### Calculated band gap, ionisation energy and mean nearest-neighbour distance of films with (110) faces

This table gives calculated band gap, ionisation energy and mean nearest-neighbour distance for 7 films with (110) faces. The calculations used r2SCAN+rVV10 and were run in the unnamed plane-wave code.

```
crystal	crystal structure	film	band gap (eV)	ionisation energy (eV)	mean nearest-neighbour distance (Å)
MgSiO3(110)	Cmcm	10.3 Å	4.1	6.30	1.798
TiO2(110)	Pbcn	10.5 Å	3.0	7.62	1.849
ScN(110)	zinc blende	8.6 Å	1.7	3.73	2.051
BP(110)	zinc blende	6.4 Å	0.9	5.99	1.911
ScInN2(110)	P4/mmm	4.5 Å	0.3	3.88	2.192
LaNiBi(110)	half-Heusler	11.7 Å	0.2	3.49	2.696
TiNiGe(110)	half-Heusler	7.9 Å	0.2	4.30	2.359
```

The mean nearest-neighbour distance mostly goes down as the band gap goes up. Compare ScN(110) and BP(110). The band gap is 1.7 eV for ScN(110) and 0.9 eV for BP(110), so ScN(110) has the larger band gap. Still, its mean nearest-neighbour distance of 2.051 Å is larger than the 1.911 Å of BP(110). Of all entries, LaNiBi(110) has the largest mean nearest-neighbour distance (2.696 Å) and MgSiO3(110) the smallest mean nearest-neighbour distance (1.798 Å).